Each row holds one of 21 sodium vacancies. The columns give outward shift of the neighbours and maximum shift of a host atom. The values come from calculations with r2SCAN in the unnamed code.

| crystal | crystal structure | defect | mean outward shift of neighbours (Å) | max. shift of a host atom (Å) |
|---|---|---|---|---|
| NaPt3B | P6/mmm | Na vacancy (14-fold site), cell of 29 atoms | -0.05 | 0.42 |
| Na2Cu4S3 | C2/m | Na vacancy (13-fold site), cell of 35 atoms | -0.02 | 0.22 |
| NaI | rock salt | Na vacancy, cell of 31 atoms | 0.06 | 0.06 |
| Na7Al3O8 | P-1 | Na vacancy (site 4 of 7), cell of 35 atoms | 0.20 | 0.31 |
| NaLi3H4 | Pm-3m | Na vacancy, cell of 31 atoms | -0.01 | 0.11 |
| NaCNO | R3m | Na vacancy, cell of 51 atoms | 0.35 | 0.46 |
| Na2SO4 | Fddd | Na vacancy, cell of 41 atoms | 0.17 | 0.35 |
| NaTiO2 | R3m | Na vacancy, cell of 27 atoms | 0.06 | 0.15 |
| Na2O | antifluorite | Na vacancy, cell of 47 atoms | 0.17 | 0.21 |
| NaCoO2 | R-3m | Na vacancy, cell of 27 atoms | 0.03 | 0.10 |
| NaLaSeO | R3m | Na vacancy, cell of 27 atoms | 0.03 | 0.12 |
| Na2LiRh3O6 | C2/m | Na vacancy, cell of 35 atoms | 0.03 | 0.44 |
| NaCu2 | cubic Laves | Na vacancy, cell of 47 atoms | -0.04 | 0.15 |
| Na2MoO4 | spinel | Na vacancy, cell of 27 atoms | 0.09 | 0.13 |
| NaCdSb | Pnma | Na vacancy, cell of 23 atoms | -0.03 | 0.10 |
| Na4Mg4Sb3P | Cm | Na vacancy (site 4 of 4), cell of 47 atoms | -0.06 | 0.29 |
| Th3Na | Cu3Au type | Na vacancy, cell of 31 atoms | -0.07 | 0.07 |
| Na2Cu2TeO6 | C2/m | Na vacancy, cell of 32 atoms | 0.05 | 0.24 |
| ThNa2F6 | P-62m | Na vacancy, cell of 26 atoms | -0.05 | 0.59 |
| NaTiWO4 | – | Na vacancy, sheet, cell of 27 atoms | 0.07 | 0.10 |
| Na3Ag2Cl5 | Immm | Na vacancy (site 1 of 2), cell of 29 atoms | 0.11 | 0.20 |

The outward shift of the neighbours does not follow the maximum shift of a host atom in any clear way here. The maximum shift of a host atom ranges from 0.06 Å for the Na vacancy in NaI to 0.59 Å for the Na vacancy in ThNa2F6.